**Films with (001) faces: band gap, ionisation energy and electron affinity**

Here are 7 films with (001) faces. For each one the table gives the band gap, ionisation energy and electron affinity. These are calculated values, from PBE runs in VASP. Structural relaxation was done first, with PBEsol, not with the method used for the values here.

| crystal | crystal structure | film | band gap (eV) | ionisation energy (eV) | electron affinity (eV) |
|---|---|---|---|---|---|
| CsI(001) | rock salt | 11.4 Å | 4.0 | 5.425 | 1.45 |
| Al2Ge2O7(001) | C2/c | 4.6 Å | 3.3 | 6.596 | 3.29 |
| Ge(001) | P4_32_12 | 7.0 Å, H-capped | 1.5 | 5.168 | 3.64 |
| MgTi2O5(001) | Cmcm | 15.0 Å | 2.2 | 6.078 | 3.83 |
| Si(001) | Cmcm | 19.0 Å, H-capped | 0.5 | 4.383 | 3.86 |
| TiO2(001) | P4_2/mnm | 5.9 Å | 2.7 | 6.816 | 4.08 |
| PtP2(001) | Pa-3 | 5.7 Å | 0.5 | 5.388 | 4.87 |

A near match in electron affinity (3.83 eV for MgTi2O5(001), 3.86 eV for Si(001)) does not mean a near match in band gap. Here it is 2.2 eV against 0.5 eV. Compare the electron affinity with the band gap. In most cases the crystal whose electron affinity is larger has the smaller band gap. Compare TiO2(001) and Ge(001). TiO2(001) has the larger electron affinity, 4.08 eV against 3.64 eV. But its band gap, 2.7 eV, is larger than the 1.5 eV of Ge(001).